# Hydrogen interstitials: calculated maximum atomic spin moment and gap between filled and empty levels

Listed below are 8 hydrogen interstitials together with their maximum atomic spin moment and gap between filled and empty levels. These values were obtained from calculations with LDA performed in CP2K. The atomic positions and cell shapes were taken from an earlier relaxation with PBE.

```
crystal  crystal structure                                                                   defect  max. spin moment of an atom (μB)  gap between filled and empty levels (eV)
ZnAl2O4             spinel                                         H interstitial, cell of 29 atoms                              0.42                                     0.263
RbMnF3    cubic perovskite                                         H interstitial, cell of 31 atoms                              4.78                                     1.055
TlBr             rock salt                                         H interstitial, cell of 33 atoms                              0.54                                     0.904
AlN               wurtzite                                         H interstitial, cell of 49 atoms                              0.51                                     0.248
NaAlO2                R-3m                                         H interstitial, cell of 53 atoms                              0.51                                     1.210
NaH                 I4/mmm  H interstitial, +1% biaxial strain in the (001) plane, cell of 33 atoms                              0.22                                     0.117
GeC7                 P-43m                                         H interstitial, cell of 65 atoms                              0.59                                     0.451
SiO2                    C2                                         H interstitial, cell of 25 atoms                              0.92                                     3.173
```

In most cases, a larger maximum atomic spin moment was accompanied by a larger gap between filled and empty levels. An exception to this tendency was the H interstitial in GeC7: its maximum atomic spin moment was larger than that of the H interstitial in NaAlO2 (0.59 μB against 0.51 μB), yet its gap between filled and empty levels was smaller (0.451 eV against 1.210 eV). Among these crystals, the H interstitial in NaH had the smallest maximum atomic spin moment (0.22 μB) and the H interstitial in RbMnF3 the largest (4.78 μB).